## Results for crystals of space group P3m1: net spin moments per atom

For this table we calculated the net spin moments per atom of 10 crystals of space group P3m1, using LAK as implemented in VASP. The structures used here were relaxed beforehand with PBE. No calculation was needed for the mean atomic mass, because it is set by the formula of each crystal.

```json
[
  {"crystal": "MnFeNi9Pt", "mean atomic mass (u)": 69.5, "net moment per atom (μB)": 1.16},
  {"crystal": "Co3Rh2Ru", "mean atomic mass (u)": 80.6, "net moment per atom (μB)": 1.02},
  {"crystal": "FeCoNi9Pt", "mean atomic mass (u)": 69.8, "net moment per atom (μB)": 1.05},
  {"crystal": "Fe2CoNi", "mean atomic mass (u)": 57.3, "net moment per atom (μB)": 2.04},
  {"crystal": "Co3Ir2Ru", "mean atomic mass (u)": 110.4, "net moment per atom (μB)": 1.01},
  {"crystal": "AlInCu2O4", "mean atomic mass (u)": 41.6, "net moment per atom (μB)": 0.15},
  {"crystal": "NiRu", "mean atomic mass (u)": 79.9, "net moment per atom (μB)": 0.72},
  {"crystal": "Hf3NbFe8", "mean atomic mass (u)": 89.6, "net moment per atom (μB)": 1.29},
  {"crystal": "MnGeN2", "mean atomic mass (u)": 38.9, "net moment per atom (μB)": 1.14},
  {"crystal": "MnFePd9Pt", "mean atomic mass (u)": 105.3, "net moment per atom (μB)": 0.90}
]
```

We see no clear connection between mean atomic mass and net spin moment per atom across these crystals. If you split the table, the 5 crystals that contain iron come to a mean net spin moment per atom of 1.29 μB, compared with 0.81 μB for the rest.